The 14 crystals that contain antimony in this table are compared by mean nearest-neighbour distance, band gap and density. The calculations used TM and were run in VASP 6.6.1.

| crystal | structure | mean nearest-neighbour distance (Å) | band gap (eV) | density (g/cm³) |
|---|---|---|---|---|
| AlSb | NiAs type | 2.83 | 0.0 | 5.464 |
| ScSb | P6_3/mmc | 2.87 | 0.0 | 4.499 |
| BaSrAgSbO6 | I-4 | 2.14 | 0.9 | 6.522 |
| AlSb | wurtzite | 2.66 | 1.1 | 4.263 |
| MgAuSb | half-Heusler | 2.79 | 0.0 | 8.560 |
| SnSb | rock salt | 3.03 | 0.0 | 7.204 |
| In2Cu2SnSb | P-4m2 | 2.73 | 0.0 | 7.854 |
| Mg3Sb2 | P-3m1 | 2.87 | 0.2 | 4.127 |
| Cd2BiSbO6 | R3 | 2.09 | 1.8 | 7.897 |
| CdSbO3 | R3 | 2.09 | 1.3 | 6.931 |
| Sr2AgSbO6 | I4/m | 2.12 | 0.8 | 6.167 |
| SiSnPb2Sb4 | I-4 | 2.88 | 0.0 | 8.060 |
| Li3Sb | I4/mmm | 2.78 | 0.7 | 3.525 |
| Ba2AgSbO6 | I4/m | 2.16 | 0.8 | 6.868 |

No crystal in the table exceeds the density of MgAuSb, which is 8.560 g/cm³, and none falls below that of Li3Sb, which is 3.525 g/cm³. Knowing the density of a crystal in this table does not allow a useful estimate of its band gap.